### Computed volume per atom, bulk modulus and shear modulus for a set of crystals that contain iron

Each of the 9 crystals that contain iron in this table has its volume per atom, bulk modulus and shear modulus from a SevenNet-l3i5 calculation run in SevenNet.

```
crystal       structure  volume per atom (Å³)  bulk modulus (GPa)  shear modulus (GPa)
Fe5Ni3B4             Pm                  8.94               202.4                   93
FeNiPt2            Pmmm                 13.63               182.5                   77
FeCo7             P-6m2                 10.81               111.8                   72
Fe3Co4Ni          P-6m2                 11.27               183.0                   68
Mn3FeAs4             Pm                 14.11               110.2                   49
Ba2SrCdFe2O6       C2/m                 16.20                77.7                   45
CrFeNi4S8         F-43m                 15.28               113.8                   20
Fe3Se2S           P-3m1                 14.27                81.8                   19
FeRu2Bi         Heusler                 16.00               158.2                    4
```

In most rows, volume per atom and shear modulus pull in opposite directions: a larger volume per atom usually comes with a lower shear modulus. Ba2SrCdFe2O6 and Fe3Se2S do not fit the pattern. The volume per atom of Ba2SrCdFe2O6, 16.20 Å³, is larger than that of Fe3Se2S, 14.27 Å³, but its shear modulus is higher: 45 GPa versus 19 GPa.

No other crystal in the table reaches the shear modulus of Fe5Ni3B4, 93 GPa, and none falls below that of FeRu2Bi, 4 GPa. The volume per atom of Ba2SrCdFe2O6 is 16.20 Å³, almost that of FeRu2Bi, 16.00 Å³. Their shear moduli, 45 GPa and 4 GPa, are clearly apart. Those that contain nickel, 4 in all, reach a mean shear modulus of 64 GPa, while the remaining crystals average 38 GPa.